### Change in volume per atom, distance to the site's neighbours and maximum gap near the Fermi level of point defects in crystals that contain oxygen

The following table gives calculated values of change in volume per atom, distance to the site's neighbours and maximum gap near the Fermi level for 17 point defects in crystals that contain oxygen. All values were obtained with r2SCAN in VASP 6.6.1.

```
crystal	crystal structure	defect	change in volume (%)	mean distance to neighbours (Å)	max. gap near the Fermi level (eV)
SiCO4	P2_1	Al-doped, cell of 24 atoms	14.7	1.74	6.603
ScAl3O6	R3	Lu-doped, cell of 40 atoms	0.9	2.20	5.585
ZrSiO4	I4_1/amd	12.5% Sc	0.1	2.23	5.203
ScTaO4	P2/c	Y-doped, cell of 24 atoms	2.3	2.24	4.640
Sc2Si2O7	C2/m	Pb-doped, cell of 33 atoms	2.5	2.38	3.341
YGaO3	P6_3cm	Ge-doped, cell of 30 atoms	0.9	1.94	3.160
CO2	P4_12_12	12.5% Sb	19.9	1.99	2.901
TiSiN2O	P2_1	16.7% Sc	1.8	2.05	2.834
Al2SiO5	P-1	V-doped, cell of 32 atoms	2.0	1.78	2.671
La2Si2O7	P2_1/m	25% Bi	3.5	2.10	2.651
ZrO2	Pca2_1	6.25% N	0.7	2.17	2.162
TaNbO5	Immm	V-doped, cell of 28 atoms	-2.0	1.94	1.798
MgCr2O4	I4_1/amd	Bi-doped, cell of 28 atoms	5.8	2.18	1.770
Ba2ZrHfO6	P4/mmm	V-doped, cell of 40 atoms	-1.6	2.00	1.264
WO3	P4/ncc	12.5% In	6.3	2.06	0.948
SnO2	rutile	6.25% Ge	8.2	2.43	0.765
MgZn3Cd4O8	Pm	12.5% Ga	-1.7	1.89	0.699
```

SnO2 with 6.25% Ge stands at the upper end of the range, with a distance to the site's neighbours of 2.43 Å, and Al-doped SiCO4 at the lower end, with 1.74 Å. The distance to the site's neighbours and the change in volume per atom show no discernible correlation here.

With a distance to the site's neighbours of 1.99 Å, CO2 with 12.5% Sb closely matches V-doped Ba2ZrHfO6 (2.00 Å), but the change in volume per atom of CO2 with 12.5% Sb, 19.9 %, is clearly distinct from the -1.6 % of V-doped Ba2ZrHfO6. A mean distance to the site's neighbours of 2.27 Å is found for the 3 crystals that contain scandium, as against 2.04 Å for the rest of the table.